# Volume per atom, minimum direct gap and density for crystals that contain niobium

The following 15 crystals that contain niobium are listed with their volume per atom, minimum direct gap and density, as calculated in SIESTA with vdW-DF-cx. The column of mean atomic mass follows directly from each formula.

\begin{tabular}{lrrrr}
\hline
crystal & volume per atom (Å³) & minimum direct gap (eV) & density (g/cm³) & mean atomic mass (u) \\
\hline
Nb2O5 (I4/mmm) & 18.960 & 0.90 & 3.3 & 37.97 \\
NbRhGe (half-Heusler) & 17.500 & 0.99 & 8.5 & 89.48 \\
CsNbO3 (cubic perovskite) & 13.915 & 1.27 & 6.5 & 54.76 \\
LiNbO2 (P6\_3/mmc) & 9.588 & 1.65 & 5.7 & 32.96 \\
NbAlBr2N2 (Pm) & 17.401 & 1.88 & 4.9 & 51.28 \\
NbO2F (Amm2) & 15.216 & 2.00 & 3.9 & 35.98 \\
KNbO3 (P4mm) & 12.900 & 2.31 & 4.6 & 36.00 \\
NbAlO4 (P2\_12\_12) & 10.248 & 2.43 & 5.0 & 30.65 \\
LiNbO3 (P4mm) & 12.493 & 2.51 & 3.9 & 29.57 \\
TaNbO5 (P2\_1/m) & 13.941 & 2.69 & 6.0 & 50.55 \\
LiNbAlSbO6 (Pm) & 11.877 & 2.90 & 4.8 & 34.46 \\
LiNbO3 (R3c) & 10.696 & 3.38 & 4.6 & 29.57 \\
LiNbO3 (C2/m) & 11.882 & 3.42 & 4.1 & 29.57 \\
LiNbO3 (R-3) & 11.132 & 3.85 & 4.4 & 29.57 \\
Lu2NbAlO7 (Cm) & 14.149 & 4.04 & 6.2 & 52.89 \\
\hline
\end{tabular}

Nb2O5 has the largest volume per atom in the table (18.960 Å³), LiNbO2 the smallest (9.588 Å³). As a tendency, mean atomic mass is higher in crystals whose volume per atom is larger. The tendency does not hold for Nb2O5 and CsNbO3. Although the volume per atom of Nb2O5 (18.960 Å³) is larger than that of CsNbO3 (13.915 Å³), its mean atomic mass (37.97 u) is lower than that of CsNbO3 (54.76 u).